# Results for crystals that contain oxygen: density, band gap and mean nearest-neighbour distance

The following 6 crystals that contain oxygen are shown with density, band gap and mean nearest-neighbour distance. The calculations used PBEsol0 and were run in VASP. Unlike the other values, the mean atomic mass follows directly from the formula.

```
crystal     structure  mean atomic mass (u)  density (g/cm³)  band gap (eV)  mean nearest-neighbour distance (Å)
Li2O     antifluorite                  10.0              2.1           7.33                                1.966
Mg2CdO3        I4/mmm                  34.8              5.4           3.45                                2.091
ZnO         rock salt                  40.7              7.1           3.45                                2.120
MgO         rock salt                  20.2              3.7           7.43                                2.087
Mg2ZnO3        I4/mmm                  27.0              4.9           5.06                                2.089
MgZnO2         P4/mmm                  30.4              5.4           4.21                                2.103
```

The density ranges from 2.1 g/cm³ for Li2O to 7.1 g/cm³ for ZnO. Most pairs of crystals follow one pattern. The one with the larger mean nearest-neighbour distance also has the higher density. Crystals that contain zinc, 3 of them, have a mean density of 5.8 g/cm³. The remaining ones have a mean of 3.7 g/cm³.